## Crystals of space group I4/m: effective electron mass, formation energy and minimum direct gap

We calculate the effective electron mass, formation energy and minimum direct gap of 9 crystals of space group I4/m with LDA, running GPAW, and collect the results in this table. The calculations do not produce the mean atomic mass. We compute it from the formula. Some of these crystals exist only on paper, and the calculations do not show whether all of them can be made.

| crystal | electron mass (mₑ) | formation energy (eV/atom) | mean atomic mass (u) | minimum direct gap (eV) |
|---|---|---|---|---|
| Li2PCl5 | 0.182 | -1.2290 | 28 | 0.53 |
| Li2InCl5 | 0.881 | -1.5661 | 38 | 2.75 |
| TaPb2BiO6 | 0.377 | -1.9723 | 90 | 1.70 |
| TiSnPb2O6 | 0.315 | -2.1602 | 68 | 2.34 |
| Sr2ZrSnS2O4 | 0.383 | -2.4837 | 51 | 3.05 |
| Sr2TaBiO6 | 0.600 | -2.8506 | 66 | 2.48 |
| Ca2TiSnO6 | 0.808 | -3.0354 | 34 | 3.38 |
| Sr2HfSnO6 | 0.391 | -3.1786 | 57 | 4.43 |
| Sr2ZrHfO6 | 0.668 | -3.7046 | 54 | 3.90 |

The formation energy and the minimum direct gap tend to move in opposite directions: a higher formation energy usually comes with a smaller minimum direct gap. Compare Li2InCl5 with TiSnPb2O6: Li2InCl5 has a higher formation energy (-1.5661 eV/atom against -2.1602 eV/atom), and still its minimum direct gap is larger (2.75 eV against 2.34 eV). The mean minimum direct gap is 3.46 eV among the 4 crystals that contain strontium and 2.14 eV among the others.